**Results for crystals that contain cadmium: formation energy and volume per atom**

Here you'll find 9 crystals that contain cadmium. For each, the formation energy and volume per atom were calculated with PBEsol in VASP.

| crystal | structure | formation energy (eV/atom) | volume per atom (Å³) |
|---|---|---|---|
| CdSe | NiAs type | -0.44 | 22.71 |
| Cd4SnTe5 | R-3m | -0.28 | 27.72 |
| Zn4CdO5 | Cm | -1.38 | 12.60 |
| CdHg2Te3 | Cm | -0.22 | 34.48 |
| MgSc2Ga2CdO8 | Pm | -2.52 | 11.79 |
| Cd2Au3 | P-3m1 | -0.09 | 20.13 |
| Zn3CdTe2SeS | Cm | -0.50 | 25.63 |
| InCd2AgSe4 | I-42m | -0.46 | 27.77 |
| Zn4CdO5 | R3m | -1.36 | 12.63 |

Crystals with a larger volume per atom tend to have a higher formation energy as well. InCd2AgSe4 doesn't follow this tendency: its volume per atom is larger than that of Cd2Au3 (27.77 Å³ against 20.13 Å³), yet its formation energy is lower (-0.46 eV/atom against -0.09 eV/atom). Among these, CdHg2Te3 has the largest volume per atom (34.48 Å³) and MgSc2Ga2CdO8 has the smallest volume per atom (11.79 Å³).